The table below lists the bulk modulus, shear modulus, Poisson's ratio and Debye temperature of 12 crystals of three elements, as calculated with r2SCAN+D3(BJ) in the unnamed plane-wave code.

<table>
<tr><th>crystal</th><th>structure</th><th>bulk modulus (GPa)</th><th>shear modulus (GPa)</th><th>Poisson's ratio</th><th>elastic Debye temperature (K)</th></tr>
<tr><td>Sc2AlN3</td><td>Immm</td><td>230.49</td><td>169.39</td><td>0.2048</td><td>952</td></tr>
<tr><td>Sc3In2N5</td><td>I4/mmm</td><td>206.84</td><td>139.09</td><td>0.2253</td><td>690</td></tr>
<tr><td>Ga4AsP3</td><td>Cm</td><td>86.57</td><td>55.95</td><td>0.2341</td><td>424</td></tr>
<tr><td>ScInN2</td><td>R-3m</td><td>205.08</td><td>121.66</td><td>0.2524</td><td>624</td></tr>
<tr><td>Al4AsP3</td><td>Cm</td><td>89.05</td><td>50.09</td><td>0.2632</td><td>514</td></tr>
<tr><td>GaInSb2</td><td>P-4m2</td><td>49.16</td><td>27.20</td><td>0.2664</td><td>230</td></tr>
<tr><td>MgGeN2</td><td>P3m1</td><td>148.48</td><td>79.56</td><td>0.2727</td><td>619</td></tr>
<tr><td>LiMgBi</td><td>half-Heusler</td><td>39.33</td><td>19.54</td><td>0.2868</td><td>213</td></tr>
<tr><td>ZnSiN2</td><td>P-6m2</td><td>217.34</td><td>76.64</td><td>0.3422</td><td>604</td></tr>
<tr><td>AgInTe2</td><td>I-42d</td><td>44.07</td><td>13.91</td><td>0.3572</td><td>159</td></tr>
<tr><td>Cd3TeS2</td><td>I-4m2</td><td>54.68</td><td>14.97</td><td>0.3746</td><td>187</td></tr>
<tr><td>InAgS2</td><td>I-42d</td><td>62.02</td><td>13.92</td><td>0.3956</td><td>196</td></tr>
</table>

Of the crystals in the table, Sc2AlN3 has the highest Debye temperature, at 952 K, and AgInTe2 the lowest, at 159 K. A general tendency may be observed here: the higher the Debye temperature, the higher, as a rule, the shear modulus. Consider, as a counterexample, Al4AsP3 and Ga4AsP3. The Debye temperature is 514 K for Al4AsP3 and 424 K for Ga4AsP3, whereas the shear modulus is 50.09 GPa and 55.95 GPa, so the shear modulus of Al4AsP3 is lower despite its higher Debye temperature. For the 5 crystals that contain nitrogen, the mean Debye temperature amounts to 698 K, compared with 275 K for the remainder of the table.